### Results for crystals that contain tungsten, density of states near the Fermi level and Fermi velocity

Here are calculated values for 13 crystals that contain tungsten, covering density of states near the Fermi level and Fermi velocity, obtained with PBE using GPAW 26.7.0. These calculations start from structures that had already been relaxed with r2SCAN. The mean atomic mass does not depend on the calculations at all, as it is fixed by the formula.

```
crystal,structure,DOS within 0.2 eV of the Fermi level (states/eV per atom),mean atomic mass (u),mean Fermi velocity (×10⁵ m/s)
WMoSiC,Pmm2,0.5,80,3.8
AlRhRuW,P4mm,0.6,104,5.1
HfW,P4/mmm,1.0,181,4.8
TiWSi2,Pmm2,0.4,72,5.8
TaWSiC,Pmm2,0.4,101,4.0
HfW,R-3m,1.3,181,4.6
HfW,CsCl type,1.6,181,5.0
TiWSiC,Pmm2,0.8,68,2.6
HfWC2,R-3m,0.3,97,6.1
WAs,wurtzite,0.9,129,3.6
WC,wurtzite,0.2,98,3.4
TiW,CsCl type,1.7,116,4.5
WN,wurtzite,0.7,99,4.0
```

Crystals with a higher density of states near the Fermi level tend to have a higher mean atomic mass as well, though the trend is not strict. This does not hold for TiWSiC and TaWSiC: the density of states near the Fermi level of TiWSiC is higher (0.8 states/eV per atom compared with 0.4 states/eV per atom), but its mean atomic mass is lower, 68 u against 101 u. Taking only the 5 crystals that contain carbon, the average density of states near the Fermi level is 0.4 states/eV per atom, compared with 1.0 states/eV per atom for those that do not.